## Calculated distance to the site's neighbours, maximum gap near the Fermi level and change in volume per atom for point defects in crystals that contain zirconium

For 8 point defects in crystals that contain zirconium I computed the distance to the site's neighbours, maximum gap near the Fermi level and change in volume per atom with PBEsol in the unnamed plane-wave code, and the results are collected in the table below.

| crystal | crystal structure | defect | mean distance to neighbours (Å) | max. gap near the Fermi level (eV) | change in volume (%) |
|---|---|---|---|---|---|
| Zr2InPd2Sb | I-42d | Ir-doped, cell of 24 atoms | 2.719 | 0.5 | 0.2 |
| Zr3Ni3Sb4 | I-43d | Co-doped, cell of 40 atoms | 2.612 | 0.4 | 0.0 |
| ZrSe2 | P2_1/c | N-doped, cell of 24 atoms | 2.271 | 0.5 | -3.2 |
| ZrO2 | I4_1/amd | 12.5% F | 2.226 | 3.9 | 1.8 |
| ZrTiPb2O6 | P4mm | F-doped, cell of 30 atoms | 2.124 | 2.6 | 1.5 |
| Sr2ZrHfO6 | I4/m | N-doped, cell of 40 atoms | 2.118 | 3.1 | 0.5 |
| BaZrO3 | cubic perovskite | Fe-doped, cell of 40 atoms | 1.999 | 1.1 | -2.2 |
| Zr3TiO8 | P-43m | 6.25% N | 1.875 | 2.9 | 0.6 |

There is a general tendency for the maximum gap near the Fermi level to be larger where the change in volume per atom is larger, with some exceptions. The trend breaks for F-doped ZrTiPb2O6 relative to N-doped Sr2ZrHfO6, where a larger change in volume per atom (1.5 % rather than 0.5 %) comes with a maximum gap near the Fermi level that is smaller, namely 2.6 eV rather than 3.1 eV.